Transverse speed of sound, maximum zone-centre phonon frequency without LO shift, density and density of states near the Fermi level for a set of crystals of the CsCl type

Table entries give the transverse speed of sound, maximum zone-centre phonon frequency without LO shift, density and density of states near the Fermi level for 10 crystals of the CsCl type. These values come from LDA calculations carried out in SIESTA.

| crystal | transverse speed of sound (km/s) | max. phonon at Γ, no LO shift (cm⁻¹) | density (g/cm³) | DOS within 0.2 eV of the Fermi level (states/eV per atom) |
|---|---|---|---|---|
| HfCu | 1.7 | 161.1 | 12.9 | 1.3 |
| MgAu | 2.0 | 221.5 | 10.9 | 0.3 |
| NbMo | 3.1 | 261.3 | 9.8 | 0.6 |
| ZrRu | 3.1 | 199.5 | 9.6 | 0.3 |
| AlRh | 3.6 | 291.9 | 8.4 | 0.3 |
| AlRu | 3.8 | 320.8 | 8.2 | 0.8 |
| AlCo | 4.4 | 351.4 | 6.5 | 0.4 |
| MgAg | 2.4 | 223.3 | 6.4 | 0.3 |
| AlNi | 3.7 | 314.9 | 6.2 | 0.4 |
| LiMg | 3.8 | 355.3 | 1.4 | 0.4 |

A higher transverse speed of sound usually goes together with a higher maximum zone-centre phonon frequency without LO shift in this table. The tendency does not hold for ZrRu and MgAg. Of the two, ZrRu has the higher transverse speed of sound, at 3.1 km/s compared with 2.4 km/s. Its maximum zone-centre phonon frequency without LO shift, however, is lower: 199.5 cm⁻¹ compared with 223.3 cm⁻¹.

The 4 crystals that contain aluminium have a mean transverse speed of sound of 3.9 km/s. For the others, the mean is 2.7 km/s. The transverse speed of sound ranges from 1.7 km/s for HfCu to 4.4 km/s for AlCo.